### Calculated band gap and lattice parameter a for crystals of space group R3m that contain arsenic

The following 10 crystals of space group R3m that contain arsenic were calculated with PBE+D3(BJ). The program was SIESTA. The table shows their band gap and lattice parameter a. The column for mean atomic mass is taken from the formula alone, not from the calculations.

| crystal | band gap (eV) | a (Å) | mean atomic mass (u) |
|---|---|---|---|
| Al2In3Bi2As3 | 0.00 | 4.3951 | 104.11 |
| AlInSbAs | 0.16 | 4.3580 | 84.62 |
| Al2In3Sb2As3 | 0.00 | 4.3440 | 86.67 |
| GaIn3As4 | 0.00 | 4.2765 | 89.23 |
| RbLuAsI | 2.04 | 4.2753 | 115.56 |
| GaInAs2 | 0.00 | 4.1974 | 83.60 |
| Ga4InAs5 | 0.00 | 4.1081 | 76.83 |
| AlGa4As5 | 0.58 | 4.0469 | 68.05 |
| Ga5As4P | 0.62 | 4.0069 | 67.93 |
| Ga4BAs5 | 0.00 | 3.9286 | 66.43 |

The mean atomic mass and the lattice parameter a tend to rise together. Where the mean atomic mass is higher, the lattice parameter a is mostly larger too. Not every pair follows this. RbLuAsI has a mean atomic mass of 115.56 u, and AlInSbAs one of 84.62 u. The lattice parameter a of RbLuAsI is smaller, however, at 4.2753 Å compared with 4.3580 Å.

Of the crystals listed, 6 contain gallium. Their mean lattice parameter a is 4.0941 Å. The mean for the remainder is 4.3431 Å. The lattice parameter a spans a range from 3.9286 Å for Ga4BAs5 to 4.3951 Å for Al2In3Bi2As3.